# Exercise: ionisation energy and electron affinity for a set of sheets that contain selenium

Using VASP with TPSS, the ionisation energy and electron affinity were calculated for each of 8 sheets that contain selenium, and the table records the results. The calculations started from structures that had been relaxed with PBE+D3(BJ).

```
crystal            form  ionisation energy (eV)  electron affinity (eV)
WSeS       single layer                    5.39                     3.7
MoSe2      single layer                    5.36                     3.8
In2SeS         2 layers                    5.82                     4.5
InSe           2 layers                    5.69                     4.5
BiSbTeSe2  single layer                    5.65                     4.7
Bi2Se3     single layer                    6.01                     5.0
SnSeS          2 layers                    6.22                     5.3
SnSe2          4 layers                    5.93                     5.3
```

The ionisation energy was highest for SnSeS and lowest for MoSe2, with values of 6.22 eV and 5.36 eV. On the whole, the ionisation energy was higher where the electron affinity was larger. For BiSbTeSe2 compared with In2SeS, the tendency was reversed. The electron affinity was 4.7 eV against 4.5 eV, while the ionisation energy was 5.65 eV against 5.82 eV, so BiSbTeSe2 had the larger electron affinity and still the lower ionisation energy.